For 11 crystals of space group Cmce, we calculate the maximum atomic spin moments with r2SCAN, running the calculations in VASP 6.6.1, and collect the results in the table below. Before these calculations, PBE+U relaxes the crystal structures. The formula alone fixes the mean atomic mass, so this column is not a computed result.

```
crystal,mean atomic mass (u),max. spin moment of an atom (μB)
CsMnO2,54.96,3.73
Mn3Bi2O8,54.67,3.72
CsRbCrO3,53.06,1.75
CsRbVO3,52.89,0.84
Cd4Co2O7,52.27,2.79
KBaNiO3,47.19,1.76
V2Cd2FeO8,39.27,3.65
V2MnCd2O8,39.20,4.50
Co2PdF6,37.59,2.75
Mg2V2FeO8,25.72,3.62
Mg3V2O8,23.29,0.00
```

We find no obvious pattern linking the maximum atomic spin moment to the mean atomic mass across the table. V2MnCd2O8 has the largest maximum atomic spin moment in the table, 4.50 μB, while Mg3V2O8 has the smallest, 0.00 μB. Split the table in two: 3 crystals contain manganese and average a maximum atomic spin moment of 3.98 μB, and the remaining ones average 2.15 μB. With a maximum atomic spin moment of 2.79 μB against 2.75 μB, Cd4Co2O7 and Co2PdF6 look alike, yet their mean atomic masses differ clearly: 52.27 u for Cd4Co2O7, 37.59 u for Co2PdF6.

Calculations like these say nothing about whether each crystal can be made, and some of the crystals are purely theoretical.